Table of densities of states near the Fermi level for crystals of space group Pmm2

The densities of states near the Fermi level shown here for 7 crystals of space group Pmm2 come from LDA calculations run in GPAW 26.7.0. The structures used here come from an earlier relaxation with rev-vdW-DF2. Unlike the other columns, the mean atomic mass is simply worked out from each formula.

| crystal | mean atomic mass (u) | DOS within 0.2 eV of the Fermi level (states/eV per atom) |
|---|---|---|
| Cr2BiIBr2 | 100 | 0.501 |
| CdSnBiSb | 140 | 0.461 |
| Cd4TeSe2S | 96 | 0.227 |
| GeSn4C3 | 73 | 0.221 |
| Al2B2PN3 | 19 | 0.185 |
| Zn4Se3S | 66 | 0.182 |
| TiPbTeO2 | 83 | 0.111 |

The density of states near the Fermi level ranges from 0.111 states/eV per atom for TiPbTeO2 up to 0.501 states/eV per atom for Cr2BiIBr2. The density of states near the Fermi level and the mean atomic mass mostly move together, so a higher density of states near the Fermi level usually means a higher mean atomic mass. Al2B2PN3 doesn't follow this tendency: its density of states near the Fermi level is higher than that of TiPbTeO2 (0.185 states/eV per atom against 0.111 states/eV per atom), yet its mean atomic mass is lower (19 u against 83 u).